## Computed volume per atom, maximum atomic spin moment and formation energy for a set of crystals of space group P-1

The table below lists the volume per atom, maximum atomic spin moment and formation energy of 11 crystals of space group P-1, calculated with PBE+U in VASP 6.6.1. The mean atomic mass column is taken from the formula rather than from the calculations.

| crystal | volume per atom (Å³) | max. spin moment of an atom (μB) | formation energy (eV/atom) | mean atomic mass (u) |
|---|---|---|---|---|
| Rb4FeGe2O7 | 21.1 | 3.7 | -1.98 | 46.78 |
| NiCu2AgF7 | 12.9 | 1.8 | -1.86 | 38.79 |
| KGa3NiO6 | 17.4 | 1.8 | -1.98 | 36.63 |
| Sr2VCu2F12 | 15.0 | 1.0 | -3.04 | 34.19 |
| NaCoMo2O8 | 15.4 | 3.1 | -1.92 | 33.48 |
| V7ZnO12 | 10.6 | 1.9 | -2.26 | 30.70 |
| KMn6Cr2O16 | 11.7 | 3.2 | -1.97 | 29.15 |
| MgVGeO5 | 10.9 | 1.0 | -2.50 | 28.48 |
| NaMn2Si3O9 | 11.8 | 4.3 | -2.76 | 24.07 |
| Li5V6O12 | 9.9 | 1.9 | -2.48 | 23.15 |
| Li3MnCr2O6 | 9.3 | 3.8 | -2.33 | 22.98 |

The volume per atom ranges from 9.3 Å³ for Li3MnCr2O6 to 21.1 Å³ for Rb4FeGe2O7. Crystals with a larger volume per atom generally have a higher mean atomic mass as well, although the trend is not without exceptions.

NaMn2Si3O9 and V7ZnO12 go against this tendency. NaMn2Si3O9 has the larger volume per atom (11.8 Å³ against 10.6 Å³), yet its mean atomic mass is lower (24.07 u against 30.70 u). The comparison of NaCoMo2O8 with NiCu2AgF7 also runs counter to the trend. With 15.4 Å³, NaCoMo2O8 has the larger volume per atom (the value for NiCu2AgF7 is 12.9 Å³), but its mean atomic mass of 33.48 u is lower than the 38.79 u obtained for NiCu2AgF7. For the 3 entries that contain manganese, the mean volume per atom comes to 10.9 Å³. For all other entries it is 14.2 Å³.

Some of the crystals considered here exist only on paper, and the calculations do not show which of them can be made.